# Computed values of electron affinity and band gap: single layers

Values of electron affinity and band gap are given for 11 single layers. All were calculated with r2SCAN+D4 in the unnamed code.

| crystal | electron affinity (eV) | band gap (eV) |
|---|---|---|
| Sb2Te3 | 4.156 | 0.9 |
| Bi2Te3 | 4.399 | 1.2 |
| AlIn5TeSe3S2 | 4.115 | 1.9 |
| InS | 3.614 | 2.4 |
| Cu2SO4 | 3.009 | 2.4 |
| GaSe | 3.480 | 2.6 |
| GaN | 2.757 | 2.8 |
| MgCdI4 | 3.840 | 2.8 |
| AlN | 2.082 | 3.5 |
| CdCl2 | 3.669 | 4.7 |
| AlCl3 | 1.976 | 6.3 |

Across the table, the electron affinity ranges from 1.976 eV for AlCl3 to 4.399 eV for Bi2Te3. The table shows a tendency for the band gap to be smaller in crystals whose electron affinity is larger. An exception is MgCdI4: its electron affinity is larger than that of Cu2SO4 (3.840 eV against 3.009 eV), but its band gap is larger (2.8 eV against 2.4 eV). InS and CdCl2 have nearly the same electron affinity (3.614 eV and 3.669 eV), but their band gap differs clearly: 2.4 eV and 4.7 eV.